A table of band gaps for crystals that contain calcium

For 10 crystals that contain calcium, the band gaps were computed with PBE. The program used was SIESTA 5.4.2. The table summarises the results. All structures had been relaxed beforehand, using PBEsol. The column of mean atomic masses requires no calculation of this kind, since it is determined by the formula alone.

| crystal | structure | band gap (eV) | mean atomic mass (u) |
|---|---|---|---|
| Ca3ZnF8 | Cmmm | 5.95 | 28.13 |
| Ca2GeO4 | I4/mmm | 3.11 | 30.97 |
| Ba3CaNb2O9 | P-3m1 | 2.79 | 52.12 |
| BaCa2Ti3O9 | Cmmm | 1.81 | 33.67 |
| Sr2Ca2SiGe | Pmn2_1 | 0.43 | 59.35 |
| Ca3NiReSe7 | I4mm | 0.00 | 76.49 |
| CaVPbO4 | I4mm | 0.00 | 51.75 |
| CaMn2Ge2 | I4/mmm | 0.00 | 59.04 |
| CaZrPd2Pb | Cmmm | 0.00 | 110.27 |
| CaMnBi2 | I4/mmm | 0.00 | 128.24 |

Broadly speaking, the mean atomic mass decreases as the band gap increases in this set, so that a larger band gap generally means a lower mean atomic mass. The tendency does not hold for every pair. Compare Sr2Ca2SiGe and CaVPbO4: Sr2Ca2SiGe has the larger band gap (0.43 eV against 0.00 eV), while its mean atomic mass is higher (59.35 u against 51.75 u).